Formation energy and lattice thermal conductivity at 300 K of crystals of space group P3m1 that contain tellurium

Each of the 9 crystals of space group P3m1 that contain tellurium in the table was calculated with r2SCAN in the unnamed plane-wave code, and the columns give the formation energy and lattice thermal conductivity at 300 K that came out.

```
crystal,formation energy (eV/atom),lattice thermal conductivity at 300 K (W/(m K))
Mg2Zn2TeS3,-1.09,6.2
Cd5HgTe4Se2,-0.55,1.7
MgZn3Te2Se2,-0.77,7.8
ZnCd5Te4Se2,-0.61,3.8
Mg2ZnCdTe4,-0.79,5.3
MgZn3Te4,-0.67,11.0
Cd4Te2SeS,-0.65,3.5
Cd3HgTe2Se2,-0.55,1.4
HgCdTe2,-0.38,1.4
```

The 6 crystals that contain cadmium have a mean lattice thermal conductivity at 300 K of 2.9 W/(m K), the others one of 8.3 W/(m K). If you compare two crystals from the table, the one with the higher lattice thermal conductivity at 300 K usually has the lower formation energy. An example that breaks the trend is MgZn3Te4, which has a higher lattice thermal conductivity at 300 K than Mg2Zn2TeS3 (11.0 W/(m K) and 6.2 W/(m K)) but a formation energy that is higher (−0.67 eV/atom and −1.09 eV/atom). Calculations of this kind do not tell us whether all of these crystals can actually be made. Some of them exist only on paper.